For 10 films with (100) faces, density of states at the Fermi level and mean nearest-neighbour distance were computed at the r2SCAN level using the unnamed plane-wave code and are summarized in the table.

| crystal | crystal structure | film | DOS at the Fermi level (states/eV per atom) | mean nearest-neighbour distance (Å) |
|---|---|---|---|---|
| TaMo(100) | Cmmm | 9.7 Å | 1.112 | 2.677 |
| Ti2NiSn(100) | Ama2 | 9.1 Å | 0.802 | 2.524 |
| TiWO4(100) | P-42_1m | 9.6 Å | 0.338 | 1.885 |
| NiPtSiGe(100) | Pmn2_1 | 10.7 Å | 0.302 | 2.338 |
| Co2NiSi6(100) | I4/mmm | 7.5 Å | 0.544 | 2.292 |
| Cu5Pt(100) | C2/m | 12.9 Å | 0.327 | 2.551 |
| CoB(100) | Pnma | 10.2 Å | 0.421 | 1.923 |
| GaNi2As(100) | Pmn2_1 | 10.4 Å | 0.434 | 2.314 |
| InSb(100) | I-4m2 | 14.9 Å | 0.457 | 2.997 |
| Ti2N(100) | I4_1/amd | 10.3 Å | 0.725 | 2.038 |

Mean nearest-neighbour distance varies independently of density of states at the Fermi level across the listed crystals, as far as the table shows. The density of states at the Fermi level ranges from 0.302 states/eV per atom for NiPtSiGe(100) to 1.112 states/eV per atom for TaMo(100).